Crystals of space group C2/m and their maximum zone-centre phonon frequency without LO shift and transverse speed of sound

For 15 crystals of space group C2/m, the maximum zone-centre phonon frequency without LO shift and transverse speed of sound were calculated with PET-OMat-S, using UPET 0.3.1, and the results are collected in the following table.

| crystal | max. phonon at Γ, no LO shift (cm⁻¹) | transverse speed of sound (km/s) |
|---|---|---|
| TiNb2Al9 | 375 | 4.623 |
| TiNb2VO8 | 690 | 4.027 |
| ZrHf2CrC4 | 694 | 3.859 |
| Ta2NbC3 | 658 | 3.799 |
| Ru3OsAs8 | 300 | 3.400 |
| ZrTaNb4N6 | 587 | 3.365 |
| HfTaNb2N4 | 594 | 3.165 |
| TaGaO4 | 905 | 3.057 |
| Mn2Fe3 | 300 | 3.026 |
| NaLiS2 | 462 | 2.838 |
| Co5Pd3 | 264 | 2.806 |
| Nb2Mo3 | 243 | 2.769 |
| CoCu3 | 267 | 2.593 |
| NiCu6 | 259 | 2.492 |
| Ge3Pb | 251 | 1.941 |

- The highest maximum zone-centre phonon frequency without LO shift is found for TaGaO4 and the lowest for Nb2Mo3.
- In general, a higher maximum zone-centre phonon frequency without LO shift goes together with a higher transverse speed of sound.
- An exception is TaGaO4. Its maximum zone-centre phonon frequency without LO shift of 905 cm⁻¹ exceeds the 375 cm⁻¹ of TiNb2Al9, but its transverse speed of sound, 3.057 km/s, is lower than that of TiNb2Al9, 4.623 km/s.
- Averaged over the 4 crystals that contain tantalum, the maximum zone-centre phonon frequency without LO shift is 686 cm⁻¹. For the remaining crystals the mean is 373 cm⁻¹.